Calculated volume per atom and formation energy of crystals that contain gallium

The table below lists the volume per atom and formation energy of 9 crystals that contain gallium, as calculated with SevenNet-0 in SevenNet. The mean atomic mass is taken from the chemical formula and does not depend on the calculations.

| crystal | structure | volume per atom (Å³) | mean atomic mass (u) | formation energy (eV/atom) |
|---|---|---|---|---|
| Al2Ga2SiO8 | C2/m | 10.22 | 26.88 | −2.503 |
| YScGa6N8 | C2/m | 10.77 | 41.52 | −0.495 |
| GaInO3 | R3m | 12.69 | 46.51 | −1.457 |
| Y2Ga8Co | P4/mmm | 18.25 | 72.23 | −0.498 |
| Ga2SbP | R3m | 24.93 | 73.05 | −0.219 |
| Ga4NiCu4Au | P4mm | 14.11 | 78.87 | −0.065 |
| Ga3In3As5P | P1 | 25.97 | 79.93 | −0.279 |
| ZrTa2Ga9 | C2/m | 16.61 | 90.05 | −0.284 |
| GaTlTeS | Fmmm | 28.25 | 108.44 | −0.026 |

Across the table, crystals with a higher mean atomic mass mostly have a larger volume per atom as well, although the link is not strict. A counterexample appears with Ga4NiCu4Au and Y2Ga8Co: with 78.87 u against 72.23 u, Ga4NiCu4Au has the higher mean atomic mass, and still its volume per atom is smaller, at 14.11 Å³ compared with 18.25 Å³. The tendency is broken by ZrTa2Ga9 and Ga2SbP as well, since ZrTa2Ga9 has the higher mean atomic mass (90.05 u against 73.05 u) while its volume per atom, 16.61 Å³, is smaller than the 24.93 Å³ of Ga2SbP. For Ga4NiCu4Au and Ga3In3As5P, the mean atomic mass is almost equal, at 78.87 u and 79.93 u, whereas the volume per atom is clearly different, at 14.11 Å³ and 25.97 Å³.